Below you'll find 12 crystals that contain indium with their minimum direct gaps. These are calculated values. The method was PBE, run in SIESTA. Before these calculations, the structures were relaxed with LDA. The mean atomic mass is simply taken from the composition.

| crystal | structure | mean atomic mass (u) | minimum direct gap (eV) |
|---|---|---|---|
| TaNbIn2O8 | I-4m2 | 52.62 | 2.724 |
| ScAlInN3 | C2/m | 38.13 | 2.615 |
| Sc2InN3 | P3m1 | 41.13 | 1.971 |
| ZnIn2S4 | spinel | 60.47 | 1.768 |
| InGaZnO4 | R3m | 44.85 | 1.507 |
| ScInCdO4 | R3m | 48.03 | 1.436 |
| Y3In5N8 | Cmm2 | 59.55 | 1.249 |
| Al4InSbAs4 | Imm2 | 64.42 | 1.107 |
| YScInN3 | C2/m | 48.45 | 1.018 |
| InP | wurtzite | 72.90 | 1.002 |
| GaIn2N3 | P3m1 | 56.90 | 0.236 |
| In5As4P | I-4 | 90.48 | 0.160 |

Minimum direct gap and mean atomic mass mostly move in opposite directions. Where the minimum direct gap is larger, the mean atomic mass is usually lower. Against this, ZnIn2S4 has a larger minimum direct gap than YScInN3 (1.768 eV against 1.018 eV). Its mean atomic mass, 60.47 u, is higher than that of YScInN3, 48.45 u.

TaNbIn2O8 and InGaZnO4 form a further exception. TaNbIn2O8 has 2.724 eV for its minimum direct gap and InGaZnO4 has 1.507 eV, so the minimum direct gap of TaNbIn2O8 is larger. Even so, TaNbIn2O8 has a mean atomic mass of 52.62 u, which is higher than the 44.85 u of InGaZnO4. With 1.018 eV and 1.002 eV, YScInN3 and InP are close in minimum direct gap. In mean atomic mass they are not, at 48.45 u against 72.90 u.